Maximum zone-centre phonon frequency without LO shift, minimum optical phonon frequency and volume per atom of crystals of space group R-3

For 7 crystals of space group R-3, the maximum zone-centre phonon frequency without LO shift, minimum optical phonon frequency and volume per atom were calculated with MACE-MPA-0 using MACE 0.3.16, and the results are collected in the table below. The mean atomic mass is not a calculated result but follows directly from the chemical formula.

```
crystal    mean atomic mass (u)  max. phonon at Γ, no LO shift (cm⁻¹)  min. optical phonon at Γ (cm⁻¹)  volume per atom (Å³)
NiMo6Se8                     84                                279.44                           −100.1                  20.3
Al10CoMo                     35                                331.47                             76.0                  14.7
La2PtGeO6                    64                                539.13                           −109.2                  13.3
La2SnPbO6                    70                                548.45                             66.6                  16.7
ScGaO3                       33                                633.73                            162.8                  11.0
ScAlGa2O6                    31                                653.69                            121.1                  10.5
Li2NbOsO6                    39                                774.73                            133.6                  10.8
```

Of the crystals listed, NiMo6Se8 has the largest volume per atom, at 20.3 Å³, and ScAlGa2O6 the smallest volume per atom, at 10.5 Å³. There is a general tendency for the maximum zone-centre phonon frequency without LO shift to be lower where the volume per atom is larger, although the pattern is not strict. An exception is La2SnPbO6 compared with Al10CoMo: although the volume per atom of La2SnPbO6 is larger (16.7 Å³ against 14.7 Å³), its maximum zone-centre phonon frequency without LO shift is higher (548.45 cm⁻¹ against 331.47 cm⁻¹).

Negative frequencies in the table denote imaginary modes. Where one appears, the structure is not stable in the form given.